Using SIESTA 5.4.2 at the PBEsol level, we calculated the lattice parameter c and density of 8 crystals of space group I4_1md that contain oxygen. The results are tabulated below.

| crystal | c (Å) | density (g/cm³) |
|---|---|---|
| TaRhO4 | 5.98 | 8.676 |
| HfTiO4 | 6.16 | 7.072 |
| SnSiO4 | 5.98 | 5.712 |
| TiSnO4 | 6.24 | 5.568 |
| TaAlO4 | 5.93 | 7.290 |
| SiGeO4 | 5.63 | 5.202 |
| NbRhO4 | 5.94 | 6.479 |
| RhSbO4 | 6.36 | 6.980 |

In this table, the density and the lattice parameter c show no clear relationship.